Films with (001) faces: mean nearest-neighbour distance, work function and density of states near the Fermi level

Listed below are 9 films with (001) faces, each with its mean nearest-neighbour distance, work function and density of states near the Fermi level, all calculated with PBE as implemented in Quantum ESPRESSO.

```json
[
  {"crystal": "Ti2Ru2SiC(001)", "crystal structure": "–", "film": "7 Å, C at the surface", "mean nearest-neighbour distance (Å)": 2.1872, "work function (eV)": 3.2, "DOS within 0.2 eV of the Fermi level (states/eV per atom)": 0.70},
  {"crystal": "InTe(001)", "crystal structure": "rock salt", "film": "18.9 Å", "mean nearest-neighbour distance (Å)": 3.0982, "work function (eV)": 4.4, "DOS within 0.2 eV of the Fermi level (states/eV per atom)": 0.47},
  {"crystal": "SnP(001)", "crystal structure": "rock salt", "film": "22.4 Å", "mean nearest-neighbour distance (Å)": 2.7393, "work function (eV)": 4.3, "DOS within 0.2 eV of the Fermi level (states/eV per atom)": 0.41},
  {"crystal": "CaSi(001)", "crystal structure": "Cmcm", "film": "3.9 Å", "mean nearest-neighbour distance (Å)": 2.6746, "work function (eV)": 2.8, "DOS within 0.2 eV of the Fermi level (states/eV per atom)": 1.24},
  {"crystal": "Nb(001)", "crystal structure": "–", "film": "12 Å, Nb at the surface", "mean nearest-neighbour distance (Å)": 2.8016, "work function (eV)": 3.6, "DOS within 0.2 eV of the Fermi level (states/eV per atom)": 1.32},
  {"crystal": "LaLu2Se3(001)", "crystal structure": "–", "film": "9 Å, Lu at the surface", "mean nearest-neighbour distance (Å)": 2.8663, "work function (eV)": 3.1, "DOS within 0.2 eV of the Fermi level (states/eV per atom)": 0.45},
  {"crystal": "SrPtSi(001)", "crystal structure": "P2_13", "film": "9.8 Å", "mean nearest-neighbour distance (Å)": 2.5901, "work function (eV)": 3.3, "DOS within 0.2 eV of the Fermi level (states/eV per atom)": 0.54},
  {"crystal": "Co(001)", "crystal structure": "fcc", "film": "12.3 Å", "mean nearest-neighbour distance (Å)": 2.4606, "work function (eV)": 4.6, "DOS within 0.2 eV of the Fermi level (states/eV per atom)": 1.18},
  {"crystal": "NiSi(001)", "crystal structure": "P2_13", "film": "9.0 Å", "mean nearest-neighbour distance (Å)": 2.3334, "work function (eV)": 4.7, "DOS within 0.2 eV of the Fermi level (states/eV per atom)": 0.34}
]
```

In these data, knowledge of the mean nearest-neighbour distance gives little indication of the work function. The mean nearest-neighbour distance ranges from 2.1872 Å for Ti2Ru2SiC(001) to 3.0982 Å for InTe(001).